Below are formation energy, density of states near the Fermi level and volume per atom of 9 crystals that contain hafnium. We calculated them with VASP 6.6.1 at the SCAN level.

| crystal | structure | formation energy (eV/atom) | DOS within 0.2 eV of the Fermi level (states/eV per atom) | volume per atom (Å³) |
|---|---|---|---|---|
| HfSi2 | fluorite | 0.33 | 0.781 | 19.9 |
| Zr2HfTiN2 | Amm2 | -1.41 | 0.466 | 14.9 |
| Hf2Al3Pd | R-3m | -0.71 | 0.769 | 16.6 |
| Hf3TiN4 | P4/mmm | -1.96 | 0.343 | 11.0 |
| Zr2HfMoSi4 | Pm | -0.68 | 0.452 | 16.4 |
| HfNbPb2O6 | Fm-3m | -2.45 | 0.447 | 13.7 |
| ZrHfN2 | P-6m2 | -1.95 | 0.254 | 11.7 |
| Hf2Al3Ni | R-3m | -0.58 | 0.786 | 15.8 |
| HfTaRu4Si4 | P4/mmm | -0.57 | 0.444 | 14.8 |

The volume per atom ranges from 11.0 Å³ for Hf3TiN4 to 19.9 Å³ for HfSi2. On the whole, the volume per atom is larger in crystals whose density of states near the Fermi level is higher.

Hf2Al3Ni and Hf2Al3Pd go against this tendency. Hf2Al3Ni has the higher density of states near the Fermi level (0.786 states/eV per atom against 0.769 states/eV per atom), but its volume per atom is smaller (15.8 Å³ against 16.6 Å³). HfSi2 and Hf2Al3Ni have nearly the same density of states near the Fermi level, 0.781 states/eV per atom and 0.786 states/eV per atom. Their volume per atom differs clearly: 19.9 Å³ against 15.8 Å³.